**A table of Young's modulus and elastic constant C11 for crystals that contain indium**

For 16 crystals that contain indium, Young's modulus and elastic constant C11 were computed with UPET at the PET-MAD-S 1.6 level and are collected below. The mean atomic mass is not a calculated result but follows from the formula.

```
crystal,mean atomic mass (u),Young's modulus (GPa),C11 (GPa)
LiInS2 (P3m1),46,40.9,71
LiInPtSn (F-43m),109,47.8,98
Ga2InBi3 (P3m1),147,55.3,72
Al3GaInSb5 (R3m),87,64.1,86
Ga5InSb6 (P3m1),99,66.8,86
GaIn4As5 (R3m),90,68.9,96
GaIn5SbP5 (P3m1),77,74.3,99
ScAlIn4As2N4 (P3m1),61,80.9,129
GaInAg2O4 (P-3m1),58,91.7,193
Ga2InAu3C3 (P-62m),98,92.4,149
La3InC (Pm-3m),109,96.2,126
MgIn2O4 (spinel),45,164.8,212
MgTi4InC2 (P-6m2),44,187.8,237
Ba2VInO6 (P4/mmm),54,222.5,274
Ti4AlInC2 (P-6m2),45,247.6,280
Y3InN4 (Pm-3m),55,276.8,310
```

A higher elastic constant C11 mostly goes with a higher Young's modulus, though not in every case. For LiInPtSn and Ga5InSb6, the trend is reversed: 98 GPa against 86 GPa in elastic constant C11, but 47.8 GPa against 66.8 GPa in Young's modulus, so the Young's modulus of LiInPtSn is lower.

An additional deviation involves GaInAg2O4 and La3InC. Despite a higher elastic constant C11 of 193 GPa against 126 GPa for La3InC, GaInAg2O4 has a Young's modulus of 91.7 GPa, which is lower than the value of 96.2 GPa for La3InC. Elastic constants C11 range from 71 GPa for LiInS2 to 310 GPa for Y3InN4. A mean elastic constant C11 of 226 GPa is found for the 3 crystals that contain oxygen. The remaining crystals average 141 GPa.